Below: change in volume per atom and distance to the site's neighbours for 14 point defects in crystals that contain selenium, as calculated with rev-vdW-DF2 in VASP 6.6.1.

```
crystal     crystal structure                                                                defect  change in volume (%)  mean distance to neighbours (Å)
WMo3Te4Se4              P-6m2                                                              8.33% Bi                 0.609                           2.8471
SnSe2               CdI2 type    Fe-doped, −1% biaxial strain in the (0001) plane, cell of 27 atoms                −5.836                           2.4250
PtSe2               CdI2 type                                            Cr-doped, cell of 27 atoms                 0.340                           2.5052
Ge4Se3S                    Pm                                                              16.7% Bi                 4.718                           2.8993
Al2TeSe                P6_3mc                                             P-doped, cell of 32 atoms                −1.807                           2.3759
TaWSe4                  P-6m2                                            Te-doped, cell of 24 atoms                 1.753                           2.7791
PdSeS                  Pca2_1                                                                 25% P                −8.257                           2.3784
Ge4TeSeS2                  Pm                                                                25% Ga                −1.446                           2.5670
NbMoSe4                 P-6m2                                                              6.25% Sb                −0.719                           2.7454
Mo2SeS3                  P3m1                                            Cl-doped, cell of 24 atoms                −1.162                           2.4995
MoSe2                P6_3/mmc  Ta-doped, +3.6% biaxial strain in the (0001) plane, cell of 24 atoms                −0.529                           2.5872
Sn5Se7S3                 P3m1                                                               14.3% P                −2.629                           2.5515
Ge3SnTeSe3                 Pm                                                              8.33% Sb                −0.011                           2.7381
W2TeSe2S                 P3m1                                                              8.33% Br                 0.225                           2.6818
```

- Of the crystals in the table, Ge4Se3S with 16.7% Bi had the largest distance to the site's neighbours (2.8993 Å) and P-doped Al2TeSe the smallest distance to the site's neighbours (2.3759 Å).
- The table showed a tendency for the change in volume per atom to be larger in crystals whose distance to the site's neighbours was larger.
- One case ran the other way: NbMoSe4 with 6.25% Sb, with the larger distance to the site's neighbours (2.7454 Å against 2.5052 Å for Cr-doped PtSe2), had a change in volume per atom of −0.719 %, smaller than the 0.340 % of Cr-doped PtSe2.
- The distance to the site's neighbours of P-doped Al2TeSe (2.3759 Å) was close to that of PdSeS with 25% P (2.3784 Å). Their change in volume per atom still differed clearly, at −1.807 % against −8.257 %.
- The mean distance to the site's neighbours was 2.7693 Å among the 3 crystals that contain tungsten and 2.5702 Å among the rest.